Longitudinal speed of sound and bulk modulus of crystals that contain indium

Each row of the table is one of 14 crystals that contain indium. The columns give the longitudinal speed of sound and bulk modulus from LDA calculations. GPAW was used for all of them.

```
crystal        structure  longitudinal speed of sound (km/s)  bulk modulus (GPa)
AlInCu2O4           C2/m                                6.39              173.04
TiIn3N4            Pm-3m                                6.36              201.59
InBP2              P-4m2                                6.35              106.82
Al2InAs2P          I-4m2                                5.46               75.06
TiInCu2          Heusler                                5.15              151.57
ScInCu2          Heusler                                5.01              123.67
In3As2P               C2                                4.34               64.26
AlGaIn2Sb2As2       Pmm2                                4.21               58.03
InAlSb2            P-4m2                                4.10               52.57
GaIn2SbAs2         I-4m2                                4.09               59.21
AlGaIn2Sb4          Pmm2                                3.98               52.43
CaIn           CsCl type                                3.93               43.49
GaIn3Sb4           P-43m                                3.73               49.77
LiIn           CsCl type                                3.63               41.19
```

The bulk modulus and the longitudinal speed of sound tend to go together. A higher bulk modulus mostly comes with a higher longitudinal speed of sound. Compare TiInCu2 with InBP2. The bulk modulus of TiInCu2 is higher, 151.57 GPa against 106.82 GPa. But the longitudinal speed of sound of TiInCu2 is lower, 5.15 km/s against 6.35 km/s.

The mean bulk modulus is 149.43 GPa for the 3 crystals that contain copper. It is 73.13 GPa for the others. The highest bulk modulus in the table is that of TiIn3N4. The lowest is that of LiIn.